## Calculated band gap and lattice parameter c of crystals with the wurtzite structure

The table lists the band gap and lattice parameter c of 13 crystals with the wurtzite structure. All values were calculated with rSCAN in GPAW.

| crystal | band gap (eV) | c (Å) |
|---|---|---|
| BP | 1.204 | 5.291 |
| GaAs | 0.918 | 6.602 |
| ZnSe | 1.923 | 6.560 |
| CdS | 1.588 | 6.753 |
| AlN | 4.951 | 4.979 |
| AlP | 2.287 | 6.347 |
| GeC | 2.721 | 5.303 |
| LiBr | 5.537 | 6.702 |
| MgSe | 3.304 | 6.811 |
| SnC | 1.252 | 5.821 |
| GeSn | 0.000 | 7.115 |
| SiGe | 0.664 | 6.465 |
| LiCl | 6.574 | 6.236 |

For GeSn, the lattice parameter c is 7.115 Å. No other crystal here reaches that. At the other end stands AlN, with 4.979 Å. Sorting by the lattice parameter c does not sort the band gap in any clear way. Compare CdS and LiBr. Their lattice parameter c is close, at 6.753 Å and 6.702 Å. Their band gap is far apart, at 1.588 eV and 5.537 eV.